The table lists the band gap and transverse speed of sound of 11 crystals that contain carbon, calculated with GFN1-xTB in tblite. The formula alone fixes the mean atomic mass, so this column is not a calculated result.

| crystal | structure | band gap (eV) | transverse speed of sound (km/s) | mean atomic mass (u) |
|---|---|---|---|---|
| Si5CN8 | I-4 | 2.914 | 5.9 | 18.9 |
| GeSnC14 | Amm2 | 3.500 | 6.9 | 22.5 |
| GeSnC12 | R3m | 0.000 | 5.8 | 24.0 |
| Si3GeC4 | P-43m | 2.224 | 5.9 | 25.6 |
| Si4PbC5 | Cm | 1.767 | 4.8 | 38.0 |
| Si3Ge2SnC2 | Pmm2 | 0.000 | 3.1 | 46.5 |
| TaSi3Ge2C2 | P3m1 | 0.000 | 2.2 | 54.3 |
| Ge3C | P3m1 | 0.000 | 2.5 | 57.5 |
| Si3Ge2PbC2 | P3m1 | 0.000 | 2.7 | 57.6 |
| Si5Ge5PbC | Cm | 0.000 | 2.9 | 60.2 |
| Si3Ge3PbC | P3m1 | 0.000 | 2.7 | 65.2 |

GeSnC14 has the highest transverse speed of sound in the table, at 6.9 km/s, and TaSi3Ge2C2 the lowest, at 2.2 km/s. A higher transverse speed of sound tends to go with a larger band gap in this table.

GeSnC12 departs from this tendency: its transverse speed of sound is higher than that of Si4PbC5 (5.8 km/s against 4.8 km/s), yet its band gap is smaller (0.000 eV against 1.767 eV). GeSnC12 and Si3GeC4 have nearly the same transverse speed of sound (5.8 km/s and 5.9 km/s) but clearly different values of the band gap (0.000 eV and 2.224 eV).